### Volume per atom and density in crystals of four elements

The volume per atom and density shown here were calculated for 10 crystals of four elements with VASP at the TPSS level.

| crystal | structure | volume per atom (Å³) | density (g/cm³) |
|---|---|---|---|
| TaNb2V3N6 | P-6 | 10.698 | 7.81 |
| ZrTa4W3C8 | R3m | 11.080 | 13.70 |
| Ta3Nb2VN6 | P31m | 11.354 | 10.53 |
| Ca2ZrTiO6 | Fm-3m | 12.818 | 4.08 |
| ZrTiSn2O6 | Fm-3m | 13.170 | 5.96 |
| CaGaGeH | P3m1 | 17.450 | 4.36 |
| Ca6GeSnO2 | Fm-3m | 21.890 | 3.52 |
| Al2In2Sb3N | Cmm2 | 26.044 | 5.28 |
| MgSnBiP | I2_12_12_1 | 30.834 | 5.16 |
| Li3NbTe2S2 | Cmm2 | 32.606 | 2.76 |

- At 32.606 Å³, the volume per atom of Li3NbTe2S2 is the largest in the table. At 10.698 Å³, that of TaNb2V3N6 is the smallest.
- In general, the density decreases as the volume per atom increases, though not in every case.
- The trend does not always hold. Al2In2Sb3N has a larger volume per atom than Ca2ZrTiO6 (26.044 Å³ against 12.818 Å³), yet its density is higher: 5.28 g/cm³ compared with 4.08 g/cm³.
- Mean atomic mass explains why Al2In2Sb3N is denser than Ca2ZrTiO6 despite its larger volume per atom: 83 u for Al2In2Sb3N against 32 u for Ca2ZrTiO6. Density equals mean atomic mass over volume per atom, so the mass difference decides the comparison.
- A mean volume per atom of 11.044 Å³ holds for the 3 crystals that contain tantalum. The rest average 22.116 Å³.